### Table of density, Fermi velocity, maximum zone-centre phonon frequency without LO shift and volume per atom for crystals that contain zinc

The density, Fermi velocity, maximum zone-centre phonon frequency without LO shift and volume per atom of 12 crystals that contain zinc were calculated with PBEsol. The program was VASP. The results are in the table.

| crystal | structure | density (g/cm³) | mean Fermi velocity (×10⁵ m/s) | max. phonon at Γ, no LO shift (cm⁻¹) | volume per atom (Å³) |
|---|---|---|---|---|---|
| ZnNi2C | Heusler | 8.28 | 3.1 | 283.1 | 9.8 |
| ZnNi2Ge | Heusler | 9.03 | 6.4 | 220.3 | 11.7 |
| ZnCo2Sn | P4/mmm | 9.66 | 2.7 | 226.8 | 13.0 |
| LiZn2Ir | Heusler | 10.35 | 9.0 | 391.1 | 13.2 |
| HfZnCu2 | Heusler | 10.93 | 6.1 | 195.8 | 14.1 |
| TiZnPd2 | Heusler | 9.37 | 3.6 | 216.3 | 14.4 |
| ZnAgPt2 | P4/mmm | 15.66 | 9.3 | 210.5 | 14.9 |
| Zn2Au | I4/mmm | 12.11 | 12.0 | 177.2 | 15.0 |
| Zn2AuGe | F-43m | 10.11 | 9.7 | 114.5 | 16.4 |
| Nb3Zn | Pmm2 | 8.49 | 3.1 | 214.2 | 16.8 |
| Zr2ZnPd | Heusler | 8.12 | 2.8 | 182.6 | 18.1 |
| Zn2Pb | antifluorite | 8.10 | 10.5 | 119.1 | 23.1 |

Crystals with a higher maximum zone-centre phonon frequency without LO shift mostly have a smaller volume per atom. The trend has exceptions. One is LiZn2Ir. Its maximum zone-centre phonon frequency without LO shift is 391.1 cm⁻¹, above the 220.3 cm⁻¹ of ZnNi2Ge. But its volume per atom, 13.2 Å³, is larger than the 11.7 Å³ of ZnNi2Ge. LiZn2Ir has the highest maximum zone-centre phonon frequency without LO shift in the table, 391.1 cm⁻¹. The lowest maximum zone-centre phonon frequency without LO shift belongs to Zn2AuGe, with 114.5 cm⁻¹.